### Computed distance to the site's neighbours and change in volume per atom across point defects in crystals that contain silicon

Calculated with r2SCAN in the unnamed code, the distance to the site's neighbours and change in volume per atom of 9 point defects in crystals that contain silicon are collected in the table below.

```
crystal     crystal structure                                           defect  mean distance to neighbours (Å)  change in volume (%)
ThSiS                  I4/mmm                       Ge-doped, cell of 30 atoms                             2.95                  0.25
SiC                       R3m                                         12.5% Se                             2.88                 15.56
TiSi2                    Fddd  4.17% Sn, −3% biaxial strain in the (010) plane                             2.71                  0.92
Cu2HgSiTe4              I-42m                       Zn-doped, cell of 40 atoms                             2.69                 -1.00
Si3Ge4                   Imm2                                         16.7% As                             2.46                  1.72
SrSi2                  P4_132                       Al-doped, cell of 24 atoms                             2.46                  0.93
Si                       Cmcm                       Fe-doped, cell of 36 atoms                             2.27                 -0.66
SiC2                     P3m1                                           25% Ga                             2.10                 23.74
Nb2Si3C5                 P3m1                        B-doped, cell of 40 atoms                             2.08                  0.56
```

No clear link between the change in volume per atom and the distance to the site's neighbours appears in these data. Averaged over the 3 crystals that contain carbon, the change in volume per atom is 13.29 %, against 0.36 % for the rest. At 23.74 %, the change in volume per atom of SiC2 with 25% Ga is the largest in the set, and at -1.00 %, that of Zn-doped Cu2HgSiTe4 is the smallest.